The volume per atom and density of crystals that contain vanadium

The following table contains the volume per atom and density of 11 crystals that contain vanadium. These values were obtained by calculation with r2SCAN, run in the unnamed plane-wave code. Unlike the other columns, the mean atomic mass was taken from the formula rather than calculated.

```
crystal              volume per atom (Å³)  density (g/cm³)  mean atomic mass (u)
Mg4VO5 (I4/m)                        9.48             4.00                    23
ZrVB2 (P4/mmm)                      12.25             5.55                    41
TiVSi3Ge (C222)                     13.67             5.18                    43
NbVS4 (P2_1/c)                      18.69             4.03                    45
V3As (Pm-3n)                        13.02             7.26                    57
V7Rh (Im-3m)                        13.18             7.24                    57
VWSn2S8 (C2/m)                      22.21             4.54                    61
HfTiV2Zn12 (I4/mmm)                 14.40             8.02                    70
V5Au (Cmmm)                         13.83             9.04                    75
ZrTaV4 (Pmma)                       15.70             8.39                    79
TaV (P-3m1)                         16.18            11.90                   116
```

The density ranged from 4.00 g/cm³ for Mg4VO5 to 11.90 g/cm³ for TaV. Crystals with a higher mean atomic mass tended to have a higher density as well. One exception was NbVS4, whose mean atomic mass of 45 u was higher than the 41 u of ZrVB2, while its density, 4.03 g/cm³, was lower than that of ZrVB2, 5.55 g/cm³. The lower density of NbVS4 compared with ZrVB2 came from packing, not mass. Its atoms took up more room (18.69 Å³ against 12.25 Å³), while their mean mass was in fact the higher.